Calculations with HSE06, run in VASP, provide the lattice parameter a, minimum direct gap and density of the 10 crystals with the wurtzite structure in the table below. The formula alone fixes the mean atomic mass, so this column does not depend on the calculations.

```
crystal   a (Å)  minimum direct gap (eV)  mean atomic mass (u)  density (g/cm³)
InSb     4.6177                      0.3                 118.3              5.6
InAs     4.3084                      0.5                  94.9              5.5
MgSe     4.2228                      3.6                  51.6              3.3
MgS      4.0262                      4.5                  28.2              2.1
GaAs     4.0018                      1.3                  72.3              5.3
ZnS      3.8351                      3.4                  48.7              4.0
CdO      3.6468                      1.1                  64.2              6.5
InN      3.5400                      0.7                  64.4              6.9
MgO      3.2841                      5.2                  20.2              2.8
BeO      2.6878                      9.6                  12.5              3.0
```

The lattice parameter a ranges from 2.6878 Å for BeO to 4.6177 Å for InSb. When we move to crystals whose lattice parameter a is larger, the mean atomic mass mostly becomes higher too. Compare MgS with InN: the lattice parameter a is 4.0262 Å for MgS and 3.5400 Å for InN, while the mean atomic mass is 28.2 u and 64.4 u. So the crystal with the larger lattice parameter a here has the lower mean atomic mass. The comparison of MgSe with GaAs shows the same kind of departure. With 4.2228 Å against 4.0018 Å, MgSe has the larger lattice parameter a, but its mean atomic mass of 51.6 u is lower than that of GaAs, which is 72.3 u. Compare MgS and GaAs: the lattice parameter a is 4.0262 Å and 4.0018 Å, nearly equal, while the mean atomic mass is 28.2 u and 72.3 u.